Calculated band gap and effective hole mass of crystals that contain germanium

For 7 crystals that contain germanium, band gap and effective hole mass were calculated with SCAN in GPAW and are tabulated below. Prior to these runs, each structure was relaxed with rev-vdW-DF2. Only the mean atomic mass is not a calculated quantity, as it is set by the formula.

| crystal | structure | band gap (eV) | hole mass (mₑ) | mean atomic mass (u) |
|---|---|---|---|---|
| Ge2SeS | P2_1/m | 1.059 | 0.5 | 64.1 |
| ScGe2SbSe5 | P3m1 | 0.702 | 0.5 | 78.5 |
| GeSnSe2 | Pmc2_1 | 0.836 | 0.4 | 87.3 |
| GeSnSe2 | P2_1/m | 0.664 | 0.2 | 87.3 |
| GeSnSe2 | Pmn2_1 | 0.590 | 0.2 | 87.3 |
| Ge3SnTe2Se2 | Pm | 0.513 | 0.4 | 93.7 |
| ScGe2SbTe5 | P3m1 | 0.361 | 0.1 | 105.6 |

Broadly, a crystal with a higher mean atomic mass has a smaller band gap. This does not hold for GeSnSe2 (Pmc2_1) and ScGe2SbSe5. Although GeSnSe2 (Pmc2_1) has the higher mean atomic mass (87.3 u against 78.5 u), its band gap of 0.836 eV is larger than the 0.702 eV of ScGe2SbSe5. The band gap spans from 0.361 eV for ScGe2SbTe5 to 1.059 eV for Ge2SeS.